### Calculated change in volume per atom and distance to the site's neighbours of point defects in crystals that contain tellurium

Calculated values (rev-vdW-DF2, VASP 6.6.1) of the change in volume per atom and distance to the site's neighbours are tabulated for 13 point defects in crystals that contain tellurium.

<table>
<tr><th>crystal</th><th>crystal structure</th><th>defect</th><th>change in volume (%)</th><th>mean distance to neighbours (Å)</th></tr>
<tr><td>GeBi2Te4</td><td>R-3m</td><td>I-doped, cell of 28 atoms</td><td>1.253</td><td>3.2489</td></tr>
<tr><td>BiSbTe3</td><td>R3m</td><td>25% Pb</td><td>-0.757</td><td>3.2112</td></tr>
<tr><td>In2GeTe4</td><td>R3m</td><td>25% Br</td><td>2.443</td><td>3.2048</td></tr>
<tr><td>Sb4Te3Se3</td><td>P-1</td><td>Pb-doped, cell of 30 atoms</td><td>0.247</td><td>3.1353</td></tr>
<tr><td>TaMoTe2Se2</td><td>P3m1</td><td>25% Bi, +1.2% biaxial strain in the (0001) plane</td><td>0.120</td><td>2.9737</td></tr>
<tr><td>PtMoTeSe3</td><td>P3m1</td><td>Bi-doped, cell of 24 atoms</td><td>-1.414</td><td>2.8772</td></tr>
<tr><td>Mo2TeSeS2</td><td>P3m1</td><td>Bi-doped, cell of 24 atoms</td><td>1.192</td><td>2.8637</td></tr>
<tr><td>ZrTe5</td><td>Cmcm</td><td>Mo-doped, cell of 36 atoms</td><td>-1.325</td><td>2.8591</td></tr>
<tr><td>WMoTe3S</td><td>P3m1</td><td>16.7% Sb</td><td>-1.272</td><td>2.8494</td></tr>
<tr><td>TiTe2</td><td>CdI2 type</td><td>Nb-doped, cell of 27 atoms</td><td>-0.091</td><td>2.8017</td></tr>
<tr><td>VMoTe4</td><td>P-6m2</td><td>25% Sb</td><td>-3.470</td><td>2.7973</td></tr>
<tr><td>TaWTe4</td><td>P-6m2</td><td>As-doped, cell of 24 atoms</td><td>-1.884</td><td>2.5619</td></tr>
<tr><td>NbMo3Te3Se5</td><td>P3m1</td><td>20% As</td><td>-1.064</td><td>2.5533</td></tr>
</table>

The distance to the site's neighbours and the change in volume per atom tend to increase together. Against the tendency, the change in volume per atom of BiSbTe3 with 25% Pb is smaller than that of Bi-doped Mo2TeSeS2 (-0.757 % against 1.192 %), although BiSbTe3 with 25% Pb has the larger distance to the site's neighbours (3.2112 Å against 2.8637 Å). The distance to the site's neighbours of Nb-doped TiTe2 (2.8017 Å) is close to that of VMoTe4 with 25% Sb (2.7973 Å). Their changes in volume per atom, -0.091 % and -3.470 %, differ clearly.